# Table of maximum shift of a host atom, defect formation energy and outward shift of the neighbours for indium vacancies in crystals that contain phosphorus

The table lists the maximum shift of a host atom, defect formation energy and outward shift of the neighbours of 14 indium vacancies in crystals that contain phosphorus, calculated with r2SCAN in VASP 6.6.1.

| crystal | crystal structure | defect | max. shift of a host atom (Å) | defect formation energy (eV) | mean outward shift of neighbours (Å) |
|---|---|---|---|---|---|
| Al2In2P3N | P3m1 | In vacancy (next to 3 N and 1 P), cell of 31 atoms | 0.4 | 4.555 | 0.24 |
| Al3In2Sb3P2 | R3m | In vacancy (next to 4 P), cell of 29 atoms | 0.2 | 4.085 | −0.03 |
| In6AsP5 | C222 | In vacancy (next to 4 P), cell of 23 atoms | 0.1 | 4.699 | −0.05 |
| Ga2InP3 | Cmc2_1 | In vacancy, cell of 23 atoms | 0.2 | 4.320 | −0.10 |
| In5AsP4 | Cm | In vacancy (site 4 of 5), cell of 29 atoms | 0.2 | 4.887 | −0.16 |
| AlIn2PN2 | Cm | In vacancy (site 3 of 4), cell of 35 atoms | 1.1 | 4.477 | −0.17 |
| In6As5P | Cm | In vacancy (site 6 of 6), cell of 23 atoms | 0.2 | 4.029 | −0.17 |
| AlIn2As2P | Imm2 | In vacancy, cell of 29 atoms | 0.4 | 4.027 | −0.20 |
| Al2GaIn2P5 | R3m | In vacancy (site 2 of 2), cell of 29 atoms | 0.3 | 4.191 | −0.21 |
| AlIn6As6P | Cm | In vacancy (site 5 of 6), cell of 27 atoms | 0.4 | 4.020 | −0.26 |
| Al2In3As2P3 | Cm | In vacancy (site 1 of 3), cell of 29 atoms | 0.4 | 4.370 | −0.27 |
| InBSbP | R3m | In vacancy, cell of 27 atoms | 0.3 | 2.616 | −0.30 |
| In2SbP | P3m1 | In vacancy (next to 1 P and 3 Sb), cell of 35 atoms | 0.5 | 2.290 | −0.46 |
| In4SbP3 | P-43m | In vacancy, cell of 31 atoms | 2.3 | 3.201 | −0.64 |

The outward shift of the neighbours ranged from −0.64 Å for the In vacancy in In4SbP3 to 0.24 Å for the In vacancy in Al2In2P3N. Crystals with a higher defect formation energy generally had a larger outward shift of the neighbours, although the trend was not strict. For the In vacancy in AlIn2PN2 and the In vacancy in Al3In2Sb3P2, the relation was reversed: the In vacancy in AlIn2PN2 had the higher defect formation energy (4.477 eV, compared with 4.085 eV), yet its outward shift of the neighbours (−0.17 Å) was smaller than that of the In vacancy in Al3In2Sb3P2 (−0.03 Å). The crystals the In vacancy in Al2In2P3N and the In vacancy in AlIn2PN2 had nearly the same defect formation energy (4.555 eV and 4.477 eV) but clearly different values of outward shift of the neighbours (0.24 Å and −0.17 Å).

Only neutral defects were considered, with energies referenced to exchange of atoms with the pure elements.